Exercise on point defects in crystals that contain molybdenum: outward shift of the neighbours and defect formation energy

We start from 9 point defects in crystals that contain molybdenum. For each of them the table gives the outward shift of the neighbours and defect formation energy, calculated at the PBE level with Quantum ESPRESSO.

```
crystal     crystal structure                                                          defect  mean outward shift of neighbours (Å)  defect formation energy (eV)
TiNb2Mo2N5               P3m1                      Nb vacancy (site 2 of 2), cell of 39 atoms                                 0.068                         1.632
NbMoCN                   P3m1                                    Mo vacancy, cell of 35 atoms                                 0.113                         2.769
ZrMo2             cubic Laves                             Mo-on-Zr antisite, cell of 24 atoms                                -0.019                         1.821
NbPd2MoSi2             Pmn2_1                             Si-on-Nb antisite, cell of 24 atoms                                -0.012                         2.425
MgMo2P2O10                 P1                      Mo vacancy (site 2 of 2), cell of 29 atoms                                 0.162                         0.833
VWMo2Si8                I-4m2  Si vacancy (next to 2 Mo, 5 Si, 2 V and 1 W), cell of 23 atoms                                -0.015                         2.903
KAgMo2C2                P-6m2                                     C vacancy, cell of 23 atoms                                -0.059                         0.863
NbVMo2O10                P4mm                       O vacancy (next to 1 V), cell of 27 atoms                                 0.816                         2.994
WMoN2                P6_3/mmc                              Mo-on-W antisite, cell of 32 atoms                                 0.007                        -0.601
```

No crystal in the table exceeds the O vacancy in NbVMo2O10 in outward shift of the neighbours (0.816 Å), and none falls below the C vacancy in KAgMo2C2 (-0.059 Å). Sorting the crystals by outward shift of the neighbours does not bring any order into the defect formation energy. If we take only the 4 crystals that contain niobium, we find a mean outward shift of the neighbours of 0.246 Å, compared with 0.015 Å for all others. These are neutral defects. The energies assume that atoms are exchanged with the pure elements.